# Films with (11-20) faces and their calculated ionisation energy, electron affinity, minimum direct gap and surface energy

For 20 films with (11-20) faces, the ionisation energy, electron affinity, minimum direct gap and surface energy given below were obtained from PBE calculations performed in VASP 6.6.1.

```
crystal             crystal structure    film  ionisation energy (eV)  electron affinity (eV)  minimum direct gap (eV)  surface energy (J/m²)
Al2O3(11-20)                      R3m   6.1 Å                   6.635                   2.776                      3.9                  1.030
MgZrO3(11-20)                     R3c   8.0 Å                   6.557                   2.913                      3.7                  1.422
ScGaO3(11-20)                     R3c   7.8 Å                   6.778                   4.083                      2.7                  1.260
MgCd2Te3(11-20)                  P3m1   4.7 Å                   5.587                   3.386                      2.2                  0.196
AlInAsP(11-20)                    R3m   4.1 Å                   5.566                   3.616                      2.0                  0.443
AlInAs2(11-20)                    R3m   4.2 Å                   5.377                   3.622                      1.8                  0.431
AlGa2As3(11-20)                  P3m1   4.1 Å                   5.354                   3.635                      1.8                  0.480
Zn3Cd2TeS4(11-20)                 R3m   8.1 Å                   5.419                   3.953                      1.5                  0.145
ZnO(11-20)                   wurtzite   6.6 Å                   6.124                   4.691                      1.5                  0.878
Al3GaInAs5(11-20)                 R3m   8.2 Å                   5.179                   4.031                      1.4                  0.575
Al4GaSb5(11-20)                   R3m   8.8 Å                   4.793                   4.043                      1.2                  0.517
TiSiC2(11-20)                  P6_3mc   6.4 Å                   4.154                   3.446                      1.0                  1.786
In4SbAs3(11-20)                  P3m1   8.9 Å                   4.960                   4.057                      0.9                  0.326
AlGaIn2Sb4(11-20)                 R3m   9.1 Å                   4.645                   3.875                      0.8                  0.376
AlGaAsN(11-20)                   P3m1   5.4 Å                   5.106                   4.631                      0.8                  0.359
SnPbTeS(11-20)                    R3m  11.0 Å                   4.435                   3.917                      0.7                  0.284
GaInAs2(11-20)                    R3m  10.6 Å                   4.888                   4.183                      0.7                  0.443
GaIn4Sb3As2(11-20)                R3m   9.0 Å                   4.696                   4.036                      0.7                  0.304
Al2GaP3(11-20)                   P3m1   5.8 Å                   5.585                   5.068                      0.6                  0.898
Ge2Sn3C(11-20)                   P3m1   4.1 Å                   4.466                   4.046                      0.6                  0.390
```

For the 4 crystals that contain oxygen, the minimum direct gap averages 3.0 eV. The other crystals average 1.2 eV. Crystals with a larger minimum direct gap tend to have a higher ionisation energy. The tendency does not hold for Al4GaSb5(11-20) relative to Al2GaP3(11-20): with 1.2 eV against 0.6 eV, Al4GaSb5(11-20) has the larger minimum direct gap, but its ionisation energy of 4.793 eV is lower than that of Al2GaP3(11-20), 5.585 eV. Another exception is found in TiSiC2(11-20) relative to GaInAs2(11-20): the minimum direct gap is larger for TiSiC2(11-20) (1.0 eV versus 0.7 eV), whereas the ionisation energy is lower for TiSiC2(11-20) (4.154 eV versus 4.888 eV).